### Crystals of space group P4/mbm that contain fluorine: band gaps on the k-point mesh

We calculated the band gaps on the k-point mesh of 18 crystals of space group P4/mbm that contain fluorine. The method was r2SCAN, and the program was VASP. All calculations start from structures that PBE+U had already relaxed. A gap below 0.1 eV counts as zero. The column for mean atomic mass needs no calculation. The formula of each crystal determines it.

| crystal | mean atomic mass (u) | gap on the k-point mesh (eV) |
|---|---|---|
| Cs3CrF7 | 53.1 | 0.46 |
| Na3VF7 | 23.0 | 0.75 |
| CsRb2VF7 | 44.3 | 0.77 |
| KNa2NiF5 | 26.5 | 1.02 |
| RbNa2NiF5 | 31.7 | 1.02 |
| Cs2KNiF5 | 51.0 | 1.08 |
| Cs2RbNiF5 | 56.1 | 1.08 |
| Cs3NiF5 | 61.4 | 1.09 |
| RbK2MnF5 | 34.8 | 1.75 |
| RbK2CoF5 | 35.3 | 1.92 |
| Rb3CoF5 | 45.6 | 1.96 |
| Cs2RbCoF5 | 56.1 | 1.99 |
| Cs2KCoF5 | 51.0 | 2.01 |
| RbK2MnF7 | 32.0 | 2.12 |
| Rb2KFeF5 | 40.1 | 2.17 |
| Cs3FeF5 | 61.1 | 2.19 |
| Cs2RbFeF5 | 55.8 | 2.19 |
| K3MnF7 | 27.7 | 2.29 |

The band gap on the k-point mesh of K3MnF7 is the largest in this set, at 2.29 eV. At the other end, Cs3CrF7 has a band gap on the k-point mesh of 0.46 eV. Within this set, the mean atomic mass does not follow the band gap on the k-point mesh in any evident way. 3 crystals in the table contain iron. Their mean band gap on the k-point mesh is 2.18 eV. The remaining crystals average 1.42 eV.